Crystals of space group P4mm and their calculated birefringence, density and refractive index

The table below lists the birefringence, density and refractive index of 6 crystals of space group P4mm, which we calculate with PBEsol in Quantum ESPRESSO.

```
crystal	birefringence, extraordinary less ordinary index	density (g/cm³)	long-wavelength refractive index
PbTiO3	-0.1046	7.93	2.6
Ba2BrClF2	-0.0193	5.00	1.8
CsKHCl	-0.0392	2.66	1.6
Sr2H2BrCl	0.0025	4.08	2.0
NaNbO3	-0.2216	4.40	2.3
ZrTiPb2O6	-0.0816	7.97	2.5
```

In most cases, a crystal with a higher refractive index also has a higher density. The tendency does not hold for PbTiO3 and ZrTiPb2O6. With 2.6 against 2.5, PbTiO3 has the higher refractive index, yet its density is lower: 7.93 g/cm³ against 7.97 g/cm³. ZrTiPb2O6 has the highest density in the table, 7.97 g/cm³, and CsKHCl has the lowest, 2.66 g/cm³.